# Computed formation energy and volume per atom of selected crystals of three elements

For 14 crystals of three elements, the formation energy and volume per atom given below were obtained from r2SCAN+D3(BJ)-ATM calculations performed in the unnamed code.

| crystal | formation energy (eV/atom) | volume per atom (Å³) |
|---|---|---|
| In4SbN3 (P-43m) | 0.201 | 19.42 |
| In3Sb2As (P3m1) | −0.232 | 32.57 |
| Na3LiH4 (Pm-3m) | −0.320 | 12.22 |
| In6As5P (P3m1) | −0.369 | 27.70 |
| Ga2TeSe (R3m) | −0.522 | 27.69 |
| ThGaSi (I-4m2) | −0.666 | 21.16 |
| InBrO (Fddd) | −1.145 | 17.84 |
| GaIn3O6 (R-3) | −1.892 | 11.86 |
| KNbO3 (R-3) | −2.766 | 15.04 |
| ThGeO4 (I4_1/a) | −3.048 | 12.70 |
| TiSiO4 (P-42_1m) | −3.056 | 9.00 |
| MgAl2O4 (spinel) | −3.288 | 9.37 |
| HfTiO4 (P4/mmm) | −3.379 | 9.97 |
| Sc6TeO12 (R-3) | −3.384 | 11.28 |

The volume per atom ranges from 9.00 Å³ for TiSiO4 to 32.57 Å³ for In3Sb2As. Crystals with a higher formation energy tend to have a larger volume per atom. In4SbN3 and In6As5P run counter to this trend. The formation energy is 0.201 eV/atom for In4SbN3 and −0.369 eV/atom for In6As5P, whereas the volume per atom is 19.42 Å³ and 27.70 Å³, so that the volume per atom of In4SbN3 is smaller despite its higher formation energy.